## Effective hole mass and band gap of crystals that contain aluminium

Calculations with revPBE in PySCF gave the effective hole mass and band gap of 8 crystals that contain aluminium shown in the table. Before the property calculations, each structure was relaxed with PBEsol. The column for mean atomic mass is computed from the formula alone.

```
crystal       structure  hole mass (mₑ)  band gap (eV)  mean atomic mass (u)
GaAl3N4            P3m1            0.71          3.447                  25.8
Al3Ga3AsP5         P3m1            0.34          1.389                  43.3
Al4As3P              Pm            0.33          1.783                  45.5
Al3AsP2            Imm2            0.32          1.601                  36.3
Al4SbAs2P            Pm            0.29          0.997                  51.3
Al3As2P            P3m1            0.28          1.554                  43.6
AlAs        zinc blende            0.24          1.560                  51.0
InAlSb2           P-4m2            0.09          0.595                  96.3
```

Band gap: maximum 3.447 eV for GaAl3N4, minimum 0.595 eV for InAlSb2. Crystals with a larger band gap tend to have a lower mean atomic mass. Al4As3P and Al3Ga3AsP5 do not follow this tendency. The band gap of Al4As3P is larger (1.783 eV vs. 1.389 eV), yet its mean atomic mass is higher than that of Al3Ga3AsP5 (45.5 u vs. 43.3 u).

With revPBE, calculated band gaps tend to be smaller than those measured.